## Formation energy and volume per atom of crystals of space group Cm that contain arsenic

The rows hold 10 crystals of space group Cm that contain arsenic. Their formation energy and volume per atom are calculated values, obtained with SevenNet-l3i5+D3(BJ) in SevenNet 0.13.0. The mean atomic mass is not a calculated result. It follows from the formula.

```
crystal,formation energy (eV/atom),volume per atom (Å³),mean atomic mass (u)
AlGa3As2P2,-0.4089,21.35,55.99
AlGa4As4P,-0.3610,22.26,63.65
Ga4InAs4P,-0.2977,23.28,72.44
Al3In5As4P4,-0.2903,24.75,67.41
AlGa2As3N6,-0.2441,13.29,39.60
Ga4SbAs3,-0.2266,24.24,78.18
Ga3InSbAs3,-0.2089,25.62,83.81
In4SbAs3,-0.1396,29.91,100.73
Al5Ga3Sb4As4,-0.0650,26.25,70.68
Al5In3Sb4As4,-0.0097,28.13,79.13
```

Sort the rows by volume per atom, and the mean atomic mass mostly rises along with it. One exception is Al3In5As4P4. Its volume per atom is larger than that of Ga4InAs4P, 24.75 Å³ against 23.28 Å³. Yet its mean atomic mass is lower, 67.41 u against 72.44 u. Al5Ga3Sb4As4 and Ga4SbAs3 likewise go against the tendency. With 26.25 Å³, Al5Ga3Sb4As4 has the larger volume per atom of the two. Ga4SbAs3 has 24.24 Å³. Yet the mean atomic mass of Al5Ga3Sb4As4, 70.68 u, is lower than that of Ga4SbAs3, 78.18 u. The volume per atom of In4SbAs3 is the largest here, at 29.91 Å³. That of AlGa2As3N6 is the smallest, at 13.29 Å³. Averaged over the 5 crystals that contain antimony, the volume per atom is 26.83 Å³. Over all other crystals it is 20.99 Å³.